# Table of maximum gap near the Fermi level, distance to the site's neighbours and change in volume per atom for point defects in crystals that contain zinc

Using the unnamed code at the r2SCAN+D3(BJ) level, the maximum gap near the Fermi level, distance to the site's neighbours and change in volume per atom were obtained for 7 point defects in crystals that contain zinc. They are listed below.

<table>
<tr><th>crystal</th><th>crystal structure</th><th>defect</th><th>max. gap near the Fermi level (eV)</th><th>mean distance to neighbours (Å)</th><th>change in volume (%)</th></tr>
<tr><td>ZnS</td><td>R3m</td><td>5% C</td><td>2.54</td><td>2.0186</td><td>-2.17</td></tr>
<tr><td>BaZn2O3</td><td>Immm</td><td>10% In</td><td>1.81</td><td>2.1499</td><td>3.06</td></tr>
<tr><td>ZnO</td><td>wurtzite</td><td>Sb-doped, cell of 36 atoms</td><td>1.53</td><td>2.1667</td><td>3.23</td></tr>
<tr><td>Zn2PN3</td><td>Cmc2_1</td><td>Se-doped, cell of 36 atoms</td><td>1.30</td><td>2.3108</td><td>4.67</td></tr>
<tr><td>ZnCu2SiSe4</td><td>Pmn2_1</td><td>Ga-doped, cell of 32 atoms</td><td>1.03</td><td>2.3946</td><td>0.69</td></tr>
<tr><td>ZnGeAs2</td><td>I-42d</td><td>In-doped, cell of 40 atoms</td><td>0.67</td><td>2.5833</td><td>1.01</td></tr>
<tr><td>ZnTe</td><td>zinc blende</td><td>Nb-doped, cell of 32 atoms</td><td>1.08</td><td>2.7586</td><td>1.35</td></tr>
</table>

Of all the entries, ZnS with 5% C has the largest maximum gap near the Fermi level, at 2.54 eV. The smallest is that of In-doped ZnGeAs2, at 0.67 eV. On the whole, the maximum gap near the Fermi level is smaller where the distance to the site's neighbours is larger. The tendency does not hold for Nb-doped ZnTe and Ga-doped ZnCu2SiSe4. Although Nb-doped ZnTe has the larger distance to the site's neighbours of the two (2.7586 Å, 2.3946 Å), its maximum gap near the Fermi level of 1.08 eV is larger than the 1.03 eV of Ga-doped ZnCu2SiSe4.